# The volume per atom and density of crystals of space group P6_3/mmc that contain aluminium

The volume per atom and density of 9 crystals of space group P6_3/mmc that contain aluminium are listed below. They were computed with LAMMPS, using EAM. The column with the mean atomic mass is not a computed result. It is derived from the formula.

| crystal | volume per atom (Å³) | density (g/cm³) | mean atomic mass (u) |
|---|---|---|---|
| Al | 16.85 | 2.658 | 27.0 |
| Al5Co2 | 13.44 | 4.460 | 36.1 |
| Ti3Al | 17.20 | 4.117 | 42.6 |
| ZrAl2 | 18.58 | 4.326 | 48.4 |
| AlCu3 | 11.57 | 7.805 | 54.4 |
| Zr3Al | 22.34 | 5.587 | 75.2 |
| MgAlAu2 | 19.30 | 9.578 | 111.3 |
| AlAu2 | 17.40 | 13.388 | 140.3 |
| Ta3Al | 18.16 | 13.026 | 142.5 |

The density ranges from 2.658 g/cm³ for Al to 13.388 g/cm³ for AlAu2. In most cases, a higher mean atomic mass goes with a higher density.

The tendency fails for Ti3Al and Al5Co2. Of the two, Ti3Al has the higher mean atomic mass, with 42.6 u against 36.1 u. But the density of Ti3Al is lower: 4.117 g/cm³ against 4.460 g/cm³. Density is mean atomic mass divided by volume per atom. The atoms of Ti3Al are heavier than those of Al5Co2. But the volume per atom is 17.20 Å³ against 13.44 Å³. This is why Ti3Al is less dense.